Mean nearest-neighbour distance and minimum direct gap for a set of crystals of space group P3m1

Below are 9 crystals of space group P3m1. Their mean nearest-neighbour distance and minimum direct gap come from r2SCAN calculations run in VASP 6.6.1.

```json
[
  {"crystal": "Y3GaN4", "mean nearest-neighbour distance (Å)": 2.152, "minimum direct gap (eV)": 1.6},
  {"crystal": "Ga4As3P", "mean nearest-neighbour distance (Å)": 2.417, "minimum direct gap (eV)": 1.1},
  {"crystal": "Cd4Se3S", "mean nearest-neighbour distance (Å)": 2.614, "minimum direct gap (eV)": 1.1},
  {"crystal": "Al3Sb2As", "mean nearest-neighbour distance (Å)": 2.567, "minimum direct gap (eV)": 0.8},
  {"crystal": "B3Sb2As", "mean nearest-neighbour distance (Å)": 2.168, "minimum direct gap (eV)": 1.2},
  {"crystal": "MgHg2Te3", "mean nearest-neighbour distance (Å)": 2.823, "minimum direct gap (eV)": 0.2},
  {"crystal": "La2Y2Sc2O9", "mean nearest-neighbour distance (Å)": 2.241, "minimum direct gap (eV)": 3.5},
  {"crystal": "SiC3", "mean nearest-neighbour distance (Å)": 1.650, "minimum direct gap (eV)": 3.7},
  {"crystal": "CaGaSnH", "mean nearest-neighbour distance (Å)": 2.141, "minimum direct gap (eV)": 1.3}
]
```

No crystal here has a mean nearest-neighbour distance above that of MgHg2Te3, which is 2.823 Å, and none has one below that of SiC3, which is 1.650 Å. Sorting by minimum direct gap roughly sorts by mean nearest-neighbour distance as well, but in the opposite direction. This does not hold for La2Y2Sc2O9 against CaGaSnH. With 3.5 eV its minimum direct gap is larger than the 1.3 eV of CaGaSnH, but its mean nearest-neighbour distance is larger: 2.241 Å compared with 2.141 Å.